The table below lists the maximum atomic spin moment and maximum gap near the Fermi level of 12 point defects in crystals that contain lithium, all calculated with LDA in SIESTA 5.4.2. We did not relax the structures again here. They come from an earlier relaxation with PBE.

| crystal | crystal structure | defect | max. spin moment of an atom (μB) | max. gap near the Fermi level (eV) |
|---|---|---|---|---|
| LiTa2AgO6 | R3 | Ta vacancy (site 2 of 2), cell of 39 atoms | 0.3 | 2.0 |
| Li6MoGeO8 | P2 | Mo-on-Li antisite (site 5 of 6), cell of 32 atoms | 0.6 | 0.6 |
| Li16Nb2N8O | R-3 | F interstitial, cell of 28 atoms | 0.1 | 3.3 |
| Li3PO4 | Pmn2_1 | P vacancy, cell of 31 atoms | 1.3 | 3.5 |
| Li2Be2GeS | P4mm | Be-on-Ge antisite, cell of 24 atoms | 0.0 | 0.4 |
| Li2HgI4 | P-42m | Hg vacancy, cell of 27 atoms | 0.5 | 2.1 |
| LiF | I4/mmm | Zn-doped, +0.5% biaxial strain in the (001) plane, cell of 32 atoms | 0.4 | 5.3 |
| Li2TaNbO6 | R3 | Nb vacancy, cell of 39 atoms | 0.9 | 3.0 |
| Li2CN2 | I4/mmm | Si-doped, cell of 45 atoms | 0.5 | 1.8 |
| LiC | Immm | Li vacancy, cell of 31 atoms | 0.1 | 3.2 |
| CsLiSO4 | P6_3 | S vacancy, cell of 27 atoms | 1.5 | 2.3 |
| LiBiF6 | R-3 | Li vacancy, cell of 31 atoms | 0.1 | 2.3 |

Knowing the maximum gap near the Fermi level of a crystal here does not tell you much about its maximum atomic spin moment. No crystal in the table has a maximum atomic spin moment above that of the S vacancy in CsLiSO4 (1.5 μB) or below that of the Be-on-Ge antisite in Li2Be2GeS (0.0 μB).